This brief covers 15 point defects in crystals that contain bismuth. For each, it gives distance to the site's neighbours and change in volume per atom. The values come from PBEsol calculations run in Quantum ESPRESSO.

```
crystal,crystal structure,defect,mean distance to neighbours (Å),change in volume (%)
Al4Bi2O9,Pbam,"F-doped, cell of 30 atoms",1.863,0.31
AlBiO3,R3c,12.5% Sn,2.041,3.30
In3BiO6,R3,"Mo-doped, cell of 30 atoms",2.091,-1.03
Ba2TaBiO6,R-3,"Pb-doped, cell of 40 atoms",2.329,-0.28
Bi2SeO2,I4/mmm,"P-doped, cell of 25 atoms",2.594,4.44
GaBi,zinc blende,25% Se,2.632,-3.62
ZrCoBi,half-Heusler,25% Fe,2.675,0.83
AlGaBi2,P3m1,"25% Si, +2% biaxial strain in the (0001) plane",2.758,-0.78
In3Bi2Sb,P3m1,16.7% Ge,2.776,-1.77
K2Hg2BiSb,P-6m2,"In-doped, cell of 24 atoms",2.838,0.31
SrHfNi2Bi2,R3m,25% Al,2.889,7.88
ScBiSO2,P-6m2,"Cl-doped, cell of 30 atoms",2.930,0.78
NaBi2,cubic Laves,"Sn-doped, cell of 24 atoms",3.211,-0.39
Ca3BiN,Pm-3m,14.3% Sn,3.394,-0.18
La5Bi3,P6_3/mcm,16.7% Sn,3.494,-0.19
```

No clear trend links the distance to the site's neighbours to the change in volume per atom here. The change in volume per atom spans from -3.62 % for GaBi with 25% Se to 7.88 % for SrHfNi2Bi2 with 25% Al.